For 15 crystals of two elements, the minimum direct gap and formation energy were calculated with HSE06 in VASP. The values are given below.

| crystal | structure | minimum direct gap (eV) | formation energy (eV/atom) |
|---|---|---|---|
| Ta2O5 | Cmmm | 4.212 | −2.9643 |
| Ta2O5 | Pbam | 4.494 | −2.8880 |
| SnO2 | rutile | 2.945 | −1.7325 |
| SiO2 | fluorite | 3.608 | −1.5939 |
| MgS | P3m1 | 4.544 | −1.5484 |
| MgS | P6_3mc | 4.547 | −1.5472 |
| SnO2 | fluorite | 3.304 | −1.4307 |
| HfSe2 | Pca2_1 | 1.870 | −1.3381 |
| BeS | P4_2/mnm | 4.944 | −1.1214 |
| TlCl | rock salt | 3.329 | −1.0587 |
| Al2Ru | Fddd | 1.748 | −0.8898 |
| CdBr2 | fluorite | 2.374 | −0.7459 |
| SiN2 | Pa-3 | 7.462 | −0.6324 |
| LiN3 | R-3m | 5.683 | −0.0900 |
| Mg2C | antifluorite | 2.369 | 0.2066 |

No clear relation between the formation energy and the minimum direct gap is seen in this table. Minimum direct gap: maximum for SiN2 (7.462 eV), minimum for Al2Ru (1.748 eV).